Using SevenNet-l3i5 as implemented in SevenNet, the shear modulus and maximum zone-centre phonon frequency without LO shift were computed for 13 crystals of four elements. The table summarizes these values. A calculation of this kind does not reveal whether a crystal can be made. Some of the crystals considered here exist only on paper.

| crystal | structure | shear modulus (GPa) | max. phonon at Γ, no LO shift (cm⁻¹) |
|---|---|---|---|
| CsPbIF2 | P4/mmm | 11 | 102 |
| NbSi4Ge6Sn | C222 | 20 | 365 |
| Co3PtSi3Ge | R3 | 45 | 378 |
| Al3SbAsP | P3m1 | 28 | 389 |
| SrFeCO2 | P4/mmm | 37 | 410 |
| NaScPd6O8 | Pm-3 | 32 | 491 |
| HfTiSiC | R3m | 74 | 569 |
| Na2ZnGeO4 | C2/m | 56 | 570 |
| Ba3Ru2SnO9 | Cmmm | 74 | 637 |
| Ba2TiTaO6 | Fm-3m | 79 | 661 |
| YSc2Ga2N5 | I-4m2 | 51 | 664 |
| Ba2HfVO6 | P4/mmm | 86 | 673 |
| YAlInN3 | P2_1 | 51 | 686 |

In general, the shear modulus is higher where the maximum zone-centre phonon frequency without LO shift is higher, with some exceptions. The comparison of YSc2Ga2N5 with HfTiSiC runs against this pattern. Although YSc2Ga2N5 has a higher maximum zone-centre phonon frequency without LO shift (664 cm⁻¹ versus 569 cm⁻¹), its shear modulus of 51 GPa is lower than that of HfTiSiC (74 GPa).